Densities of states near the Fermi level of crystals of space group P4/mmm

For 11 crystals of space group P4/mmm, the table gives the densities of states near the Fermi level as calculated with PBE in VASP. We use crystal structures that were previously relaxed with PBEsol. Unlike the other columns, the mean atomic mass comes directly from the formula rather than from the calculations.

| crystal | DOS within 0.2 eV of the Fermi level (states/eV per atom) | mean atomic mass (u) |
|---|---|---|
| IrRu | 0.89 | 147 |
| TaWN2 | 0.48 | 98 |
| TaPb2BiO6 | 0.19 | 90 |
| TiNbRu2 | 0.76 | 86 |
| HfCdSeO2 | 0.22 | 80 |
| TaCo6Mo | 0.94 | 79 |
| BaHf3O6 | 0.50 | 77 |
| Sc2V2CuPt | 0.93 | 75 |
| HfWO4 | 0.70 | 71 |
| OsTcO6 | 0.30 | 48 |
| La2ScTiO6 | 0.40 | 47 |

We find no clear connection between the mean atomic mass and the density of states near the Fermi level of these crystals.